The following table holds Poisson's ratio, longitudinal speed of sound, Young's modulus and Debye temperature of 17 crystals of space group P2/m that contain platinum, as computed with PET-OMat-S in UPET 0.3.1.

```
crystal       Poisson's ratio  longitudinal speed of sound (km/s)  Young's modulus (GPa)  elastic Debye temperature (K)
PdPtTe2S2              0.2826                                 3.2                   59.6                            206
CdAuPdPt               0.3768                                 3.6                  106.2                            210
Au3Pd2Pt2Rh            0.3832                                 3.8                  123.2                            217
Al8Cd2NiPt             0.3408                                 4.8                   76.1                            296
CoPd2Pt                0.3189                                 4.4                  184.4                            312
MnFe2Pt3               0.3082                                 4.4                  205.1                            318
CoPtRu2Si8             0.3897                                 5.7                  104.5                            334
CoNi2Pt3               0.3002                                 4.5                  232.8                            334
MnNi2Pt3               0.2894                                 4.4                  233.3                            336
FeNiPt2                0.2285                                 4.2                  227.6                            339
Fe2CoPt                0.3073                                 4.6                  183.0                            345
FeNi2Pt3               0.2456                                 4.3                  248.1                            350
Fe2NiPt                0.2847                                 4.8                  212.6                            374
Mn3Co2Ni4Pt3           0.3067                                 5.0                  218.1                            376
Co2NiPtSi8             0.3770                                 6.1                  120.7                            379
FeCoNiPt               0.2993                                 5.0                  232.9                            388
Co5Pt                  0.2641                                 5.1                  239.6                            418
```

We see a general tendency for a higher Poisson's ratio to go with a lower Young's modulus. Not every pair follows the pattern. For CoPd2Pt and PdPtTe2S2, the Poisson's ratios are 0.3189 and 0.2826, so CoPd2Pt has the higher Poisson's ratio, yet the Young's moduli are 184.4 GPa and 59.6 GPa, and the Young's modulus of CoPd2Pt is the higher one. A close match in Poisson's ratio (0.2826 for PdPtTe2S2, 0.2847 for Fe2NiPt) goes with a clear difference in Young's modulus (59.6 GPa against 212.6 GPa). Among these crystals, 6 contain iron. Their Poisson's ratio averages 0.2789, while the rest average 0.3299. The Poisson's ratio spans from 0.2285 for FeNiPt2 to 0.3897 for CoPtRu2Si8.